Let's start with the table. It holds the band gap and effective electron mass of 16 crystals of space group Cm, all computed with RPBE in GPAW 26.7.0. One thing to keep in mind is that the structures were relaxed with PBEsol before these calculations were done.

```
crystal        band gap (eV)  electron mass (mₑ)
AlGa2InO6                2.3               0.254
ScAlGa2In2N6             1.4               0.206
Sc2AlGaIn2N6             1.9               0.292
ScTaNbAlO8               3.4               1.219
AlGa3In2N6               1.2               0.145
Al2GaIn3As3P3            0.7               0.089
ScAlGa2O6                3.2               0.348
YAl2Ga4InN8              1.8               0.191
Sc2TaNbO8                3.4               1.078
Sc2TiSiO7                4.2               3.239
Ga3InO6                  2.0               0.225
AlGa2In3As3P3            0.4               0.063
ScGa2InO6                2.5               0.303
Na3AgH4O4                1.3               0.442
LuGa3O6                  2.4               0.275
TaNbAl2O8                3.7               1.481
```

Of all the crystals here, Sc2TiSiO7 has the largest effective electron mass, at 3.239 mₑ, and AlGa2In3As3P3 has the smallest, at 0.063 mₑ. If you sort by effective electron mass, the band gap tends to climb along with it. It is a tendency, not a strict rule. One pair that breaks the pattern is Na3AgH4O4 and AlGa2InO6. The effective electron mass of Na3AgH4O4 is 0.442 mₑ and that of AlGa2InO6 is 0.254 mₑ, yet the band gap of Na3AgH4O4, 1.3 eV, is smaller than the 2.3 eV of AlGa2InO6.